**Computed change in volume per atom and distance to the site's neighbours of point defects in crystals that contain zirconium**

Using PET-OMat-S in UPET 0.3.1, we calculated the change in volume per atom and distance to the site's neighbours of 9 point defects in crystals that contain zirconium, which the table below summarizes.

```
crystal     crystal structure                      defect  change in volume (%)  mean distance to neighbours (Å)
ZrTiPb2O6                P4mm                     4.17% N                  1.37                             1.79
Ba3ZrHf2O9             P4/mmm  Fe-doped, cell of 30 atoms                 -1.44                             2.07
ZrTa4C5                  R-3m  Cl-doped, cell of 40 atoms                  2.36                             2.52
ZrHfGe2S2                P4mm  Br-doped, cell of 24 atoms                  1.64                             2.85
Zr5HfN6                  C2/m                     16.7% C                  1.38                             2.29
ZrAl3                  I4/mmm                    4.17% Hg                  1.10                             2.96
Zr4Co7Ge6               Im-3m  Ta-doped, cell of 34 atoms                 -0.79                             2.77
ZrMo2             cubic Laves  Mn-doped, cell of 24 atoms                 -1.32                             2.64
ZrSiO4               I4_1/amd  Cl-doped, cell of 36 atoms                  3.11                             2.07
```

No systematic trend connects the change in volume per atom with the distance to the site's neighbours in the table. Separating the 3 crystals that contain oxygen from the rest gives a mean distance to the site's neighbours of 1.98 Å for this group and 2.67 Å for the remainder.